**Table of density, bulk modulus and Young's modulus: crystals of three elements**

This memo covers 11 crystals of three elements. Their density, bulk modulus and Young's modulus were calculated with the unnamed plane-wave code using PBEsol, and the results are tabulated below.

```
crystal            density (g/cm³)  bulk modulus (GPa)  Young's modulus (GPa)
Ti7NbN8 (C2/m)               5.931              304.09                 479.41
Ti2CrN3 (Immm)               5.838              290.92                 445.93
CoNiPt4 (P4/mmm)            18.237              264.01                 287.29
HfMoSi (Ima2)               10.449              194.22                 276.28
NbV5C3 (P31m)                6.345              230.77                 216.75
NbCrO4 (Pmn2_1)              4.997               89.79                 139.09
LaPd2Si3 (P6/mmm)            7.139              132.85                 103.81
Pd3PtSe8 (R-3)               8.226               95.04                  71.29
Pb3Te2S (I4/mmm)             8.127               47.56                  68.40
ZnCdO2 (R3m)                 6.319              117.64                  66.97
SrCa2La (P4/mmm)             3.114               19.83                  28.25
```

A higher Young's modulus tends to go with a higher bulk modulus, although not in every case. Compare NbCrO4 with ZnCdO2: Young's modulus 139.09 GPa against 66.97 GPa, bulk modulus 89.79 GPa against 117.64 GPa. Here the higher Young's modulus comes with a lower bulk modulus, contrary to the tendency. The bulk modulus ranges from 19.83 GPa for SrCa2La to 304.09 GPa for Ti7NbN8.